Calculated formation energy and lattice parameter a of crystals of space group P2_1/c that contain antimony

For 6 crystals of space group P2_1/c that contain antimony we computed the formation energy and lattice parameter a at the PET-OMat-S level in UPET. The results are given in the following table.

```
crystal	formation energy (eV/atom)	a (Å)
CdNiSb4	-0.0120	6.7857
CoSb2	-0.1617	6.5280
OsSbSe	-0.1773	6.4694
NaSb	-0.3183	6.7822
FeSbS	-0.3660	6.0507
SrLiSbS3	-1.1854	6.0111
```

On the whole, the formation energy goes up with the lattice parameter a: where the lattice parameter a is larger, the formation energy is mostly higher too. One exception is NaSb compared with CoSb2: NaSb has the larger lattice parameter a of the two (6.7822 Å against 6.5280 Å), yet its formation energy is lower (−0.3183 eV/atom against −0.1617 eV/atom). The largest lattice parameter a in the table belongs to CdNiSb4 (6.7857 Å), and the smallest to SrLiSbS3 (6.0111 Å).